**Band gap, electron affinity and ionisation energy for a set of films with (100) faces**

The table lists the band gap, electron affinity and ionisation energy of 7 films with (100) faces, calculated with r2SCAN in GPAW 26.7.0. All structures were first relaxed with PBEsol, a method other than the one used here.

```
crystal          crystal structure             film  band gap (eV)  electron affinity (eV)  ionisation energy (eV)
Si5Ge(100)                   I-4m2  7.7 Å, H-capped            1.4                   3.428                     4.8
NaLiGa2Te4(100)                I-4           13.5 Å            1.8                   3.704                     5.5
AlGa2As2P(100)               I-4m2            7.9 Å            1.4                   4.104                     5.5
Al4GaP5(100)                  Imm2            7.7 Å            1.7                   4.274                     6.0
Ga2O3(100)                    C2/m           17.9 Å            2.9                   4.493                     7.4
AlGa2P3(100)                 I-4m2            5.8 Å            0.7                   5.081                     5.8
MgAs2O6(100)              P4_2/mnm            8.9 Å            2.3                   6.392                     8.7
```

The highest ionisation energy in the table belongs to MgAs2O6(100), at 8.7 eV, and the lowest ionisation energy to Si5Ge(100), at 4.8 eV. Crystals with a larger electron affinity tend to have a higher ionisation energy as well. AlGa2P3(100) and Al4GaP5(100) run against this tendency. AlGa2P3(100) has the larger electron affinity of the two (5.081 eV against 4.274 eV), yet its ionisation energy is lower (5.8 eV against 6.0 eV).